Gap between filled and empty levels and maximum atomic spin moment of selected point defects in crystals that contain zirconium

Below are 7 point defects in crystals that contain zirconium with their gap between filled and empty levels and maximum atomic spin moment. The values come from PBEsol calculations in GPAW 26.7.0.

<table>
<tr><th>crystal</th><th>crystal structure</th><th>defect</th><th>gap between filled and empty levels (eV)</th><th>max. spin moment of an atom (μB)</th></tr>
<tr><td>ZrHfTi2O8</td><td>Pm</td><td>In-doped, cell of 24 atoms</td><td>0.00</td><td>0.10</td></tr>
<tr><td>ZrHfSi2O8</td><td>I-4m2</td><td>B-doped, cell of 36 atoms</td><td>0.16</td><td>0.13</td></tr>
<tr><td>ZrHfO4</td><td>P2_1/m</td><td>6.25% N</td><td>0.12</td><td>0.22</td></tr>
<tr><td>Zr3HfO8</td><td>Amm2</td><td>6.25% N</td><td>0.19</td><td>0.22</td></tr>
<tr><td>ZrTi3O8</td><td>Cm</td><td>Ti vacancy (site 3 of 3), cell of 35 atoms</td><td>0.00</td><td>0.40</td></tr>
<tr><td>ZrHfGe2O8</td><td>P422</td><td>Ge vacancy, cell of 23 atoms</td><td>0.00</td><td>0.40</td></tr>
<tr><td>Zr2HfTiO8</td><td>P-42m</td><td>V-doped, cell of 24 atoms</td><td>0.37</td><td>0.94</td></tr>
</table>

The maximum atomic spin moment and the gap between filled and empty levels appear unrelated for these crystals.